### Maximum atomic spin moment and gap between filled and empty levels in point defects in crystals that contain gallium

Below are maximum atomic spin moment and gap between filled and empty levels for 8 point defects in crystals that contain gallium. The values come from PBE+D4 calculations run in CP2K. The crystal structures were relaxed beforehand with PBE.

```
crystal,crystal structure,defect,max. spin moment of an atom (μB),gap between filled and empty levels (eV)
AlGaS3,C2/m,"S-on-Al antisite, cell of 30 atoms",0.4,0.21
Al2GaInN4,P222_1,"Al vacancy (site 2 of 2), cell of 31 atoms",0.8,0.05
Al6GaAs7,R3m,"As vacancy (site 6 of 7), cell of 41 atoms",0.3,0.00
Al3GaO6,R3,"Ga vacancy, cell of 39 atoms",0.6,0.00
Al2GaInO6,R3,"Al vacancy (site 2 of 2), cell of 39 atoms",0.4,0.00
AlGa5N6,Cm,"Ga vacancy (site 4 of 5), cell of 35 atoms",0.7,0.17
ZnGaTlO4,R3m,"N-doped, cell of 28 atoms",0.6,0.00
Al6GaBN8,P-42m,"Al vacancy (site 3 of 3), cell of 31 atoms",0.5,0.66
```

The maximum atomic spin moment ranges from 0.3 μB for the As vacancy in Al6GaAs7 to 0.8 μB for the Al vacancy in Al2GaInN4. In this table, gap between filled and empty levels and maximum atomic spin moment show no clear relation. Split the table into the 3 crystals that contain nitrogen and the rest. The mean maximum atomic spin moment is 0.7 μB in the first group and 0.5 μB in the second.